Each of the 6 titanium-doped crystals that contain oxygen in the table was calculated with PBE using Quantum ESPRESSO, and the columns give their substitution energy, change in volume per atom and distance to the site's neighbours.

```
crystal    crystal structure                      defect  substitution energy (eV)  change in volume (%)  mean distance to neighbours (Å)
CrCuGe2O6                 R3  Ti-doped, cell of 40 atoms                      -2.4                  1.17                            2.051
VAl3O6                    R3  Ti-doped, cell of 40 atoms                      -1.6                  0.37                            2.004
VO                      R-3m  Ti-doped, cell of 32 atoms                      -0.8                  0.23                            2.193
TaInSi2O8              I-4m2  Ti-doped, cell of 48 atoms                      -2.9                 -0.97                            2.175
HfO2                P4_2/nmc  Ti-doped, cell of 24 atoms                       1.7                 -2.08                            1.889
ZrHfO4                  Cmmm  Ti-doped, cell of 24 atoms                       1.8                 -2.10                            2.011
```

The substitution energy ranges from -2.9 eV for Ti-doped TaInSi2O8 to 1.8 eV for Ti-doped ZrHfO4. If the crystals are compared in pairs, the one with the larger change in volume per atom mostly has the lower substitution energy. The trend does not hold for Ti-doped VAl3O6 and Ti-doped TaInSi2O8. With 0.37 %, Ti-doped VAl3O6 has the larger change in volume per atom (against -0.97 % for Ti-doped TaInSi2O8), but its substitution energy is higher: -1.6 eV against -2.9 eV. All defects are taken to be neutral. Their energies are given for atoms exchanged with the pure elements.